Crystals that contain tin: bulk modulus, longitudinal speed of sound, maximum zone-centre phonon frequency without LO shift and density

Calculations with PET-OMat-S in UPET 0.3.1 give the bulk modulus, longitudinal speed of sound, maximum zone-centre phonon frequency without LO shift and density of 7 crystals that contain tin, collected in the table below.

| crystal | structure | bulk modulus (GPa) | longitudinal speed of sound (km/s) | max. phonon at Γ, no LO shift (cm⁻¹) | density (g/cm³) |
|---|---|---|---|---|---|
| GeSn | wurtzite | 44.6 | 3.90 | 219.95 | 5.3 |
| Co4GeSn | Pmc2_1 | 163.7 | 5.17 | 277.10 | 9.3 |
| Zn2SnTe2Se | P-3m1 | 51.0 | 3.46 | 146.90 | 6.5 |
| InAgSn | Cm | 46.9 | 2.65 | 97.41 | 7.9 |
| Nb4Sn3 | I4/mmm | 132.2 | 4.99 | 211.43 | 8.7 |
| Ag5PdSn2 | Pmm2 | 80.1 | 3.30 | 149.78 | 9.7 |
| InNiCuSn | Pmm2 | 78.9 | 3.60 | 219.01 | 8.3 |

- Looking at longitudinal speed of sound alone, Co4GeSn leads with 5.17 km/s, and InAgSn trails with 2.65 km/s.
- As a rule, longitudinal speed of sound and maximum zone-centre phonon frequency without LO shift rise together in this table.
- Not every pair fits. With a longitudinal speed of sound of 3.46 km/s, Zn2SnTe2Se is ahead of Ag5PdSn2 at 3.30 km/s, but its maximum zone-centre phonon frequency without LO shift of 146.90 cm⁻¹ is lower than the 149.78 cm⁻¹ of Ag5PdSn2.